**Table of Debye temperature and elastic constant C33: crystals of space group R-3m**

Below are Debye temperature and elastic constant C33 for 17 crystals of space group R-3m. The values come from PBEsol calculations run in GPAW.

| crystal | elastic Debye temperature (K) | C33 (GPa) |
|---|---|---|
| ZrHfO4 | 554 | 357.26 |
| Ni3Pb2O2 | 234 | 71.58 |
| K4BeSb2 | 147 | 38.20 |
| Ca2AsCl | 291 | 49.07 |
| ZrTiN2 | 770 | 468.51 |
| Rb4HgP2 | 141 | 38.22 |
| LaAgF4 | 243 | 64.55 |
| ScInN2 | 599 | 361.08 |
| Sn2SeO3 | 349 | 158.50 |
| YAlN2 | 658 | 419.36 |
| ZrTiO4 | 655 | 328.67 |
| Ba2AsCl | 192 | 33.53 |
| Tl2BrCl | 111 | 26.17 |
| MgPbN2 | 472 | 276.13 |
| TiTaSi2 | 340 | 168.84 |
| SnPbSe2 | 228 | 79.94 |
| CsYSe2 | 226 | 77.60 |

Of all entries, ZrTiN2 shows the highest Debye temperature (770 K) and Tl2BrCl the lowest (111 K). The table shows a tendency: a higher Debye temperature goes mostly with a higher elastic constant C33. The tendency does not always hold. For Ca2AsCl, the Debye temperature is higher than for SnPbSe2 (291 K against 228 K), and still its elastic constant C33 is lower (49.07 GPa against 79.94 GPa). Mean Debye temperature: 660 K for the 3 crystals that contain zirconium, 302 K for the others.